### Refractive index, volume per atom, density and band gap for a set of crystals of two elements

For this exercise we took 12 crystals of two elements and calculated their refractive index, volume per atom, density and band gap with r2SCAN+D3(BJ), using the unnamed plane-wave code. The results are in the table.

| crystal | structure | long-wavelength refractive index | volume per atom (Å³) | density (g/cm³) | band gap (eV) |
|---|---|---|---|---|---|
| GaP | zinc blende | 3.05 | 19.98 | 4.184 | 1.82 |
| ZnSe | zinc blende | 2.53 | 22.36 | 5.360 | 1.94 |
| SiN | Pnnm | 2.20 | 12.35 | 2.829 | 2.06 |
| TiO2 | P4_2/mnm | 2.64 | 10.32 | 4.284 | 2.23 |
| TiO2 | rutile | 2.64 | 10.32 | 4.283 | 2.23 |
| GaN | wurtzite | 2.32 | 11.27 | 6.168 | 2.41 |
| Ge3N4 | I-43d | 2.30 | 11.17 | 5.819 | 2.49 |
| GeO2 | Pbcn | 2.02 | 9.06 | 6.389 | 2.91 |
| SrO | NiAs type | 1.90 | 16.70 | 5.152 | 3.54 |
| SrO | rock salt | 1.88 | 16.97 | 5.070 | 3.79 |
| SiO2 | rutile | 1.80 | 7.73 | 4.301 | 6.64 |
| MgF2 | rutile | 1.40 | 10.73 | 3.213 | 8.14 |

Looking down the refractive index column, we found the largest value for GaP (3.05) and the smallest for MgF2 (1.40). As a rule, a larger band gap went along with a lower refractive index in this table. The rule was a tendency, and it had exceptions. Not all crystals followed this. Compared with SiN, GaN had a larger band gap, 2.41 eV against 2.06 eV, and still a higher refractive index, 2.32 against 2.20.